I calculated the density of states near the Fermi level and work function of 8 films with (110) faces with LDA, using VASP 6.6.1, and collect the results in the table below. For the geometries, I used structures relaxed beforehand with a different method, PBE.

```
crystal,crystal structure,film,DOS within 0.2 eV of the Fermi level (states/eV per atom),work function (eV)
IrRu(110),P4/mmm,9.6 Å,1.3,5.581
Pd(110),fcc,13.9 Å,2.4,5.283
AlGaCo2(110),P4/mmm,10.1 Å,0.7,5.128
TiAlNi2(110),Heusler,6.3 Å,0.7,4.427
LiNi2Sn(110),Heusler,10.6 Å,0.7,4.373
ScGa(110),CsCl type,4.7 Å,1.1,3.839
TiN(110),rock salt,7.5 Å,0.5,3.422
Sc3Se2S(110),–,"12 Å, S at the surface",0.6,3.235
```

As a rule, though not without exception, a crystal with a larger work function also has a higher density of states near the Fermi level here. An exception is AlGaCo2(110): its work function of 5.128 eV is larger than that of ScGa(110) (3.839 eV), but its density of states near the Fermi level is lower, 0.7 states/eV per atom compared with 1.1 states/eV per atom.